Using SevenNet-l3i5 as implemented in SevenNet, we obtain the elastic constant C11, transverse speed of sound and formation energy of 17 crystals of two elements, shown in the table. We take the mean atomic mass from the formula, so it does not depend on the calculations.

| crystal | mean atomic mass (u) | C11 (GPa) | transverse speed of sound (km/s) | formation energy (eV/atom) |
|---|---|---|---|---|
| ZrO2 (fluorite) | 41 | 459 | 3.947 | -3.279 |
| Zr3O2 (R-3c) | 61 | 302 | 3.034 | -2.092 |
| NbN (rock salt) | 53 | 523 | 2.487 | -0.897 |
| CdSe (wurtzite) | 96 | 63 | 1.578 | -0.625 |
| ZrAl3 (Cu3Au type) | 43 | 138 | 2.565 | -0.498 |
| TiH2 (I4/mmm) | 17 | 238 | 2.716 | -0.490 |
| Ca3In2 (P4/mbm) | 70 | 50 | 1.833 | -0.404 |
| MgAg (CsCl type) | 66 | 70 | 1.496 | -0.238 |
| NiAs3 (Im-3) | 71 | 164 | 2.316 | -0.220 |
| Al3Cu5 (P-6m2) | 50 | 177 | 2.037 | -0.140 |
| Cr2Ga (I4/mmm) | 58 | 162 | 2.256 | -0.087 |
| InNi3 (I4/mmm) | 73 | 203 | 2.276 | -0.077 |
| Ag2Au7 (P-31m) | 177 | 156 | 0.934 | -0.027 |
| CoNi4 (I4/m) | 59 | 328 | 3.279 | 0.002 |
| Mg11Co2 (I-43m) | 30 | 77 | 2.512 | 0.051 |
| Pd3Rh (Cu3Au type) | 106 | 221 | 2.281 | 0.085 |
| Sn9C (I-4) | 108 | 55 | 1.273 | 0.279 |

A higher transverse speed of sound largely goes together with a higher elastic constant C11, though not for every pair of crystals. The tendency does not hold for ZrAl3 and InNi3. With a transverse speed of sound of 2.565 km/s, ZrAl3 exceeds InNi3 (2.276 km/s) in this respect, but its elastic constant C11 of 138 GPa is lower than that of InNi3, which is 203 GPa. Another exception involves Mg11Co2 and Al3Cu5. The transverse speed of sound of Mg11Co2 is higher, at 2.512 km/s compared with 2.037 km/s, but its elastic constant C11 of 77 GPa is lower than the 177 GPa of Al3Cu5.